## Results for crystals that contain selenium: refractive index at 193 nm and minimum optical phonon frequency

This entry gives the calculated refractive index at 193 nm and minimum optical phonon frequency for 14 crystals that contain selenium, obtained with PBEsol in VASP. The formula gives the mean atomic mass directly. It is not an outcome of the calculations.

| crystal | structure | refractive index at 193 nm | mean atomic mass (u) | min. optical phonon at Γ (cm⁻¹) |
|---|---|---|---|---|
| Pb3Te2Se | I4/mmm | 1.30 | 159 | -29 |
| Sn3Te2Se | I4/mmm | 1.18 | 115 | -43 |
| Cd3Te2Se | I4/mmm | 1.32 | 112 | 23 |
| MgPb2SeS2 | I4/mmm | 1.46 | 97 | 36 |
| InAgSe2 | I-42d | 1.67 | 95 | 25 |
| Ge3Te2Se | I4/mmm | 1.67 | 92 | -95 |
| InCuSe2 | P-4m2 | 1.95 | 84 | 50 |
| Y2Se3 | P-3m1 | 1.57 | 83 | 76 |
| AlGaAg2Se4 | I-4 | 1.84 | 79 | 26 |
| AlAgSe2 | I-42d | 2.02 | 73 | 26 |
| MgSn2SeS2 | I4/mmm | 1.50 | 67 | 31 |
| CuBSe2 | I-42d | 2.59 | 58 | 73 |
| Li2AlGaSe4 | I-4 | 2.13 | 53 | 69 |
| MgGe2SeS2 | I4/mmm | 1.47 | 52 | -89 |

As a rule, the refractive index at 193 nm is lower where the mean atomic mass is higher, with some exceptions. InCuSe2 runs against this trend. Its mean atomic mass is higher than that of MgGe2SeS2 (84 u against 52 u), yet its refractive index at 193 nm is higher (1.95 against 1.47).

When a phonon frequency in the table carries a minus sign, it represents an imaginary mode, which indicates that this form of the structure is not stable.